Crystals of two elements: density of states near the Fermi level and formation energy

Listed below are 10 crystals of two elements. Their density of states near the Fermi level and formation energy were calculated in VASP with PBE. Unlike the other columns, mean atomic mass follows directly from the formula.

```
crystal     structure  DOS within 0.2 eV of the Fermi level (states/eV per atom)  formation energy (eV/atom)  mean atomic mass (u)
InCu2            Amm2                                                        0.3                       0.106                  80.6
Ti2Ni    antifluorite                                                        1.9                       0.050                  51.5
InAg             P3m1                                                        0.3                       0.050                 111.3
Ni4Pt            R-3m                                                        1.7                       0.030                  86.0
Fe3Co5           Pmm2                                                        0.9                      -0.012                  57.8
CuPd            P-3m1                                                        0.6                      -0.036                  85.0
Al2Cu            C2/m                                                        0.3                      -0.091                  39.2
ZrAl8          I4/mmm                                                        0.5                      -0.117                  34.1
Ta2Ga3           P4/m                                                        0.5                      -0.133                 114.2
PtGe      zinc blende                                                        0.4                      -0.193                 133.9
```

Here, knowing mean atomic mass says little about formation energy. InCu2 has the highest formation energy (0.106 eV/atom), and PtGe has the lowest formation energy (-0.193 eV/atom).